Please find below the maximum gap near the Fermi level and distance to the site's neighbours of 18 point defects in crystals that contain lithium, which I calculated with PBE in VASP 6.6.1.

<table>
<tr><th>crystal</th><th>crystal structure</th><th>defect</th><th>max. gap near the Fermi level (eV)</th><th>mean distance to neighbours (Å)</th></tr>
<tr><td>LiMgP</td><td>P-62m</td><td>16.7% Te</td><td>0.33</td><td>2.903</td></tr>
<tr><td>Cs2LiCl3</td><td>Cmcm</td><td>Se-doped, cell of 24 atoms</td><td>3.33</td><td>2.560</td></tr>
<tr><td>LiCl</td><td>wurtzite</td><td>Br-doped, cell of 36 atoms</td><td>5.75</td><td>2.519</td></tr>
<tr><td>Li4Zn4As3P</td><td>P-43m</td><td>Si-doped, cell of 24 atoms</td><td>0.65</td><td>2.517</td></tr>
<tr><td>CaLiIrH6</td><td>F-43m</td><td>Zn-doped, cell of 36 atoms</td><td>2.80</td><td>2.485</td></tr>
<tr><td>NaLi7O4</td><td>P-43m</td><td>Ag-doped, cell of 48 atoms</td><td>3.41</td><td>2.363</td></tr>
<tr><td>LiBeAs</td><td>P4/nmm</td><td>Ge-doped, cell of 24 atoms</td><td>0.73</td><td>2.347</td></tr>
<tr><td>LiSn2BiO6</td><td>R3</td><td>Pb-doped, cell of 40 atoms</td><td>1.94</td><td>2.323</td></tr>
<tr><td>LiCdPO4</td><td>C2</td><td>Hg-doped, +1.6% biaxial strain in the (110) plane, cell of 35 atoms</td><td>2.63</td><td>2.296</td></tr>
<tr><td>Li2ZrO3</td><td>C2/c</td><td>Zn-doped, cell of 36 atoms</td><td>3.76</td><td>2.194</td></tr>
<tr><td>Li2TaNbO6</td><td>R3</td><td>Zr-doped, cell of 40 atoms</td><td>3.45</td><td>2.098</td></tr>
<tr><td>LiLaSO</td><td>P4/nmm</td><td>25% Hf</td><td>2.40</td><td>2.072</td></tr>
<tr><td>LiAlO2</td><td>P4_12_12</td><td>Mg-doped, cell of 32 atoms</td><td>4.18</td><td>2.024</td></tr>
<tr><td>Li2ZrMoO6</td><td>R3</td><td>Mg-doped, cell of 40 atoms</td><td>2.54</td><td>2.023</td></tr>
<tr><td>LiTaO3</td><td>R-3</td><td>12.5% W</td><td>3.52</td><td>2.001</td></tr>
<tr><td>LiRuF6</td><td>R-3</td><td>Ir-doped, cell of 32 atoms</td><td>0.63</td><td>1.914</td></tr>
<tr><td>CsLiTeO4</td><td>I-4</td><td>Mo-doped, cell of 28 atoms</td><td>2.96</td><td>1.782</td></tr>
<tr><td>LiC</td><td>Immm</td><td>B-doped, −1.5% biaxial strain in the (100) plane, cell of 32 atoms</td><td>1.76</td><td>1.370</td></tr>
</table>

The largest maximum gap near the Fermi level belongs to Br-doped LiCl (5.75 eV), and the smallest maximum gap near the Fermi level to LiMgP with 16.7% Te (0.33 eV). Across these crystals, the maximum gap near the Fermi level and the distance to the site's neighbours vary without any clear relation to each other. Of the crystals in the table, 3 contain phosphorus. Their mean maximum gap near the Fermi level is 1.20 eV, while that of the others is 2.88 eV.